Calculations with PBEsol, performed in VASP 6.6.1, yield the formation energies of the 12 crystals that contain hafnium listed below. The mean atomic mass given in the table is not a result of the calculations but follows directly from the chemical formula.

| crystal | formation energy (eV/atom) | mean atomic mass (u) |
|---|---|---|
| HfCoSb (half-Heusler) | 0.2406 | 119.73 |
| Hf4AlGa3 (Pmmm) | -0.4221 | 118.76 |
| HfTiCuSb3 (Pmm2) | -0.3748 | 109.20 |
| Hf5As5O2 (C2/m) | -1.4354 | 108.25 |
| Zr3Hf3O2 (P1) | -1.4807 | 105.14 |
| Hf3TiN2 (Amm2) | -1.4060 | 101.89 |
| HfSiGe2 (P3m1) | 0.2643 | 87.96 |
| Zr3Hf2C2N3 (Immm) | -1.6225 | 69.67 |
| Ca4ZrHf3S12 (Pm) | -1.8133 | 58.59 |
| ZrHfTi2N4 (C2/m) | -1.9289 | 52.68 |
| ZrHfTiO6 (P3m1) | -3.3353 | 45.95 |
| HfTi4N5 (R-3m) | -1.9377 | 44.00 |

The mean atomic mass and the formation energy tend to rise together across the table. The tendency does not hold for Hf4AlGa3 and HfSiGe2. With a mean atomic mass of 118.76 u, Hf4AlGa3 exceeds HfSiGe2 (87.96 u), but the formation energy of Hf4AlGa3, -0.4221 eV/atom, is lower than that of HfSiGe2, 0.2643 eV/atom. The formation energy ranges from -3.3353 eV/atom for ZrHfTiO6 to 0.2643 eV/atom for HfSiGe2. The mean formation energy is -2.0361 eV/atom over the 5 crystals that contain zirconium and -0.7244 eV/atom over the remaining ones.